### Band gaps across a set of crystals of space group Cmc2_1

Using GPAW with PBEsol+D3(BJ), the band gaps were calculated for 6 crystals of space group Cmc2_1, and the results are gathered in the table. Before these calculations, all structures were relaxed with PBEsol. Only the mean atomic mass is not computed here. It is fixed by the formula of each crystal.

\begin{tabular}{lrr}
\hline
crystal & band gap (eV) & mean atomic mass (u) \\
\hline
Li2SiO3 & 5.190 & 14.99 \\
Li2GeO3 & 3.705 & 22.42 \\
Li2SnO3 & 2.091 & 30.10 \\
Al3P2N & 1.797 & 26.15 \\
K2S3 & 1.222 & 34.88 \\
Li2PbO3 & 1.121 & 44.85 \\
\hline
\end{tabular}

Of all entries, Li2SiO3 shows the largest band gap, 5.190 eV, and Li2PbO3 the smallest, 1.121 eV. Looking down the table, the crystals with a larger band gap mostly show a lower mean atomic mass. Not every crystal follows this pattern. Compare Li2SnO3 and Al3P2N, whose band gap values are 2.091 eV and 1.797 eV, respectively. Although the band gap of Li2SnO3 is larger, its mean atomic mass (30.10 u) is higher than that of Al3P2N (26.15 u). When a single element is replaced by the next heavier member of its group, the band gap decreases each time (Li2SiO3 5.190 eV, Li2GeO3 3.705 eV, Li2SnO3 2.091 eV, Li2PbO3 1.121 eV).